Calculated transverse speed of sound, minimum optical phonon frequency, formation energy and estimated Vickers hardness of 14 crystals that contain aluminium. Method PET-OMAD-S, program UPET 0.3.1.

<table>
<tr><th>crystal</th><th>structure</th><th>transverse speed of sound (km/s)</th><th>min. optical phonon at Γ (cm⁻¹)</th><th>formation energy (eV/atom)</th><th>estimated Vickers hardness (GPa)</th></tr>
<tr><td>AlB2PN2</td><td>P3m1</td><td>6.2</td><td>204.1</td><td>−0.670</td><td>18</td></tr>
<tr><td>Al5GaN6</td><td>Pm</td><td>5.5</td><td>150.0</td><td>−1.329</td><td>17</td></tr>
<tr><td>Al4GaP5</td><td>R3m</td><td>4.0</td><td>61.5</td><td>−0.535</td><td>7</td></tr>
<tr><td>Al8AsP7</td><td>Cm</td><td>3.8</td><td>62.3</td><td>−0.280</td><td>5</td></tr>
<tr><td>GaAlP2</td><td>I-42d</td><td>3.7</td><td>105.8</td><td>−0.482</td><td>7</td></tr>
<tr><td>Al4As3P</td><td>Amm2</td><td>3.3</td><td>66.7</td><td>−0.461</td><td>6</td></tr>
<tr><td>Al5B2As7</td><td>R3m</td><td>3.2</td><td>38.0</td><td>−0.138</td><td>6</td></tr>
<tr><td>Al3GaAs3P</td><td>R3m</td><td>3.1</td><td>54.6</td><td>−0.418</td><td>6</td></tr>
<tr><td>Al2InAsP2</td><td>Cm</td><td>3.1</td><td>72.6</td><td>−0.409</td><td>5</td></tr>
<tr><td>Al4Sb2AsP</td><td>Cm</td><td>2.9</td><td>52.3</td><td>−0.278</td><td>5</td></tr>
<tr><td>Al3SbAs2</td><td>I-4m2</td><td>2.9</td><td>69.3</td><td>−0.304</td><td>5</td></tr>
<tr><td>AlGa3Sb2As2</td><td>Cmm2</td><td>2.5</td><td>60.7</td><td>−0.205</td><td>5</td></tr>
<tr><td>Al2InSb3</td><td>P3m1</td><td>2.3</td><td>35.8</td><td>−0.092</td><td>4</td></tr>
<tr><td>Al3In3PN5</td><td>P3m1</td><td>2.2</td><td>32.5</td><td>−0.536</td><td>4</td></tr>
</table>

The highest transverse speed of sound belongs to AlB2PN2 at 6.2 km/s, the lowest transverse speed of sound to Al3In3PN5 at 2.2 km/s. Mostly, a crystal with a higher transverse speed of sound also has a higher estimated Vickers hardness.

For Al8AsP7 the transverse speed of sound is higher than for Al3GaAs3P (3.8 km/s, 3.1 km/s), but the estimated Vickers hardness is lower (5 GPa, 6 GPa). The 3 crystals that contain nitrogen have a mean transverse speed of sound of 4.6 km/s, the others 3.2 km/s.